# Computed formation energy, band gap and volume per atom of crystals of space group Imm2

Collected below are the formation energy, band gap and volume per atom of 10 crystals of space group Imm2, obtained from r2SCAN calculations carried out with VASP 6.6.1. As for the mean atomic mass, it follows from the formula alone and is not a product of the calculations.

```
crystal      formation energy (eV/atom)  band gap (eV)  mean atomic mass (u)  volume per atom (Å³)
TiVWN3                           -1.033          0.000                  54.1                  9.50
W5MoN6                           -0.226          0.000                  91.6                 10.38
TiSi4C5                          -0.282          1.530                  22.0                 10.87
Hf2Ti2NbC4N                      -1.218          0.000                  60.8                 11.21
Co3PdRuSi10                      -0.343          0.000                  44.3                 13.57
ZrHfS                            -1.211          0.000                 100.6                 19.83
HfSiO4                           -3.299          5.395                  45.1                 23.37
Cu2SnTe3                         -0.181          0.000                 104.8                 28.71
Zn2PbTe2Se                       -0.482          1.078                 112.0                 31.81
Mg2Hg3Te4Se                      -0.535          0.503                 124.0                 33.59
```

At the upper end of the volume per atom values stands Mg2Hg3Te4Se with 33.59 Å³. The lower end is held by TiVWN3, with 9.50 Å³. Crystals with a larger volume per atom tend to have a higher mean atomic mass as well. Counter to this trend, the volume per atom of Co3PdRuSi10 (13.57 Å³) is larger than that of W5MoN6 (10.38 Å³), and yet the mean atomic mass of Co3PdRuSi10 (44.3 u) is lower than that of W5MoN6 (91.6 u). A further exception is provided by TiSi4C5 and TiVWN3. Although TiSi4C5 has the larger volume per atom (10.87 Å³ against 9.50 Å³), its mean atomic mass is lower than that of TiVWN3 (22.0 u against 54.1 u). The 3 crystals that contain tellurium have a mean volume per atom of 31.37 Å³, compared with 14.10 Å³ for the rest.